A table of longitudinal speed of sound and formation energy for crystals of space group I4_1md

The longitudinal speed of sound and formation energy of 8 crystals of space group I4_1md were calculated with PBEsol in the unnamed plane-wave code, and the results are collected in the following table.

```
crystal  longitudinal speed of sound (km/s)  formation energy (eV/atom)
TiMoN                                 6.529                     -0.9584
IrRuO4                                6.732                     -1.0107
ZrNbCN                                8.305                     -1.1954
HfNbCN                                7.032                     -1.2144
TiNbCN                                9.201                     -1.2152
IrWO4                                 5.875                     -1.3929
MgZnF4                                6.293                     -2.9146
HfTiO4                                7.114                     -3.2902
```

In this set of crystals, knowing the formation energy tells us little about the longitudinal speed of sound.